## Computed work function and density of states near the Fermi level for films with (001) faces

Below are 9 films with (001) faces with their work function and density of states near the Fermi level. All values were calculated with PBEsol in VASP.

```
crystal         crystal structure                     film  work function (eV)  DOS within 0.2 eV of the Fermi level (states/eV per atom)
Ag(001)                         –  10 Å, Ag at the surface                 4.3                                                        0.3
TiGe2(001)                   Fddd                    6.6 Å                 4.1                                                        1.0
NiB(001)                     Cmcm                    4.5 Å                 5.3                                                        0.3
Mg2Hg3Pb(001)                   –  14 Å, Pb at the surface                 3.7                                                        0.3
V(001)                        bcc                    7.4 Å                 3.8                                                        1.1
FeCo(001)                    Imma                    4.0 Å                 4.9                                                        0.8
Co2P(001)                    Pnma                   13.1 Å                 4.9                                                        1.2
Sc3Ti2As5(001)                  –  14 Å, Ti at the surface                 4.1                                                        0.6
W(001)                          –    8 Å, W at the surface                 4.4                                                        0.8
```

The work function does not follow the density of states near the Fermi level in any clear way in this set.